This table holds lattice parameter c and lattice parameter b for 6 crystals of space group Fmmm that contain boron. The values come from PBEsol calculations in GPAW 26.7.0.

```
crystal	c (Å)	b (Å)
CoPdB	7.3612	7.263
NbReB	7.9436	7.706
CoPtB	7.4374	7.248
FeNiB	7.1574	6.974
CoNiB	7.0007	6.950
FeCoB	7.1539	6.967
```

The largest lattice parameter b belongs to NbReB, the smallest to CoNiB. Where the lattice parameter b is larger, the lattice parameter c is mostly larger as well. Compare CoPdB and CoPtB: the lattice parameter b is 7.263 Å against 7.248 Å, the lattice parameter c 7.3612 Å against 7.4374 Å, so CoPdB combines a larger lattice parameter b with a lattice parameter c that is smaller. Moving one element down its group gives CoNiB 6.950 Å, CoPdB 7.263 Å, CoPtB 7.248 Å. The lattice parameter b changes direction along the way.